We consider 17 crystals that contain chlorine. Their formation energy, maximum zone-centre phonon frequency without LO shift and volume per atom were calculated with SIESTA at the PBEsol level and are listed below. The mean atomic mass is not a result of the calculations. It follows directly from the chemical formula.

\begin{tabular}{lrrrrr}
\hline
crystal & structure & mean atomic mass (u) & formation energy (eV/atom) & max. phonon at Γ, no LO shift (cm⁻¹) & volume per atom (Å³) \\
\hline
Cd2BiCl & R3m & 117 & -0.1484 & 157.72 & 33.796 \\
Cd2AsCl & R3m & 84 & -0.3294 & 224.74 & 28.722 \\
CuCl & zinc blende & 49 & -0.3933 & 186.23 & 18.930 \\
CuAgCl2 & P-4m2 & 61 & -0.5147 & 258.40 & 21.131 \\
Sc3C2Cl & P-3m1 & 32 & -1.1412 & 619.29 & 14.644 \\
LaH2Cl & P6/mmm & 44 & -1.2016 & 1153.05 & 20.248 \\
KICl2 & R-3m & 59 & -1.3213 & 253.55 & 31.017 \\
K2CdPbCl6 & P4/mmm & 61 & -1.6304 & 288.89 & 31.085 \\
CsRbInAgCl6 & F-43m & 65 & -1.6538 & 291.50 & 27.538 \\
Rb2CdPbCl6 & P4/mmm & 70 & -1.6857 & 284.92 & 31.234 \\
Na2PbClF6 & Fm-3m & 40 & -1.7458 & 451.24 & 20.367 \\
Ca2PCl & R-3m & 37 & -1.8007 & 273.42 & 24.676 \\
RbBa2PCl2 & P-6m2 & 77 & -1.8734 & 256.58 & 34.336 \\
Li4BrCl3 & R-3m & 27 & -1.9495 & 415.76 & 17.406 \\
Rb2NbCl6 & Fm-3m & 53 & -1.9818 & 340.11 & 25.982 \\
K2TiBr2Cl4 & Imm2 & 48 & -2.0560 & 347.01 & 26.080 \\
Rb2TiCl6 & Fm-3m & 48 & -2.1848 & 336.83 & 25.607 \\
\hline
\end{tabular}

In general, a higher mean atomic mass goes together with a larger volume per atom. CuCl and Ca2PCl form an exception: with mean atomic mass values of 49 u and 37 u, the volume per atom of CuCl (18.930 Å³) is smaller than that of Ca2PCl (24.676 Å³). For the 4 crystals that contain cadmium, the volume per atom averages 31.209 Å³, against 23.689 Å³ for the other crystals.